## Shear modulus and birefringence of crystals that contain oxygen

We start from a table of 17 crystals that contain oxygen. The columns give the shear modulus and birefringence, which were obtained from PBE calculations run in VASP.

\begin{tabular}{lrrr}
\hline
crystal & structure & shear modulus (GPa) & birefringence, extraordinary less ordinary index \\
\hline
BaTiO3 & R3m & 41 & -0.15 \\
ScAl2InO6 & R3 & 95 & -0.07 \\
AlAsO3 & R3m & 42 & -0.06 \\
Y2O3 & P-3m1 & 43 & -0.05 \\
YAlO3 & P6\_3/mmc & 84 & -0.04 \\
AlGaO3 & R32 & 111 & -0.03 \\
RbAlGeO4 & P6\_3 & 31 & -0.01 \\
SiGeO4 & F-43m & 41 & 0.00 \\
ZnAl4CdO8 & F-43m & 79 & 0.00 \\
Ca4SO3 & Pm-3m & 60 & 0.00 \\
RbNaTa2O6 & P4/mmm & 105 & 0.00 \\
ZrSnPb2O6 & P4/mmm & 78 & 0.02 \\
HfTiSiGeO8 & I-4m2 & 92 & 0.06 \\
Mg2GeO4 & P-3m1 & 59 & 0.07 \\
YPO4 & I4\_1/amd & 61 & 0.12 \\
Y2AsPO8 & I-4m2 & 55 & 0.13 \\
YAsO4 & I4\_1/amd & 54 & 0.14 \\
\hline
\end{tabular}

The highest shear modulus in the table belongs to AlGaO3 (111 GPa). The lowest belongs to RbAlGeO4 (31 GPa). In this set of crystals, knowing the shear modulus tells us little about the birefringence.